## Ionisation energy, minimum direct gap and mean nearest-neighbour distance in films that contain antimony

Unnamed-code calculations with r2SCAN provided the ionisation energy, minimum direct gap and mean nearest-neighbour distance of the 9 films that contain antimony in the table.

```
crystal,crystal structure,film,ionisation energy (eV),minimum direct gap (eV),mean nearest-neighbour distance (Å)
GaInSbAs(11-20),R3m,8.6 Å,4.955,1.06,2.569
In2SbAs(110),I-42d,8.9 Å,4.960,1.09,2.681
Ga2SbAs(11-20),P3m1,10.6 Å,5.007,1.10,2.486
GaHgSbTe(11-20),R3m,8.9 Å,5.044,1.16,2.664
KAgSb2S4(100),C2,17.1 Å,5.152,1.52,2.526
AlInSbAs(11-20),P3m1,8.6 Å,5.307,1.50,2.537
Sr2GaSbO6(100),I4/m,5.5 Å,5.443,2.66,1.991
CaSb2O6(11-20),P-31m,8.0 Å,7.446,2.36,1.983
RbSbF6(11-20),R-3,7.7 Å,10.211,6.43,2.008
```

The ionisation energy and the minimum direct gap tend to increase together across the table. AlInSbAs(11-20) departs from this tendency: its ionisation energy is higher than that of KAgSb2S4(100) (5.307 eV against 5.152 eV), yet its minimum direct gap is smaller (1.50 eV against 1.52 eV).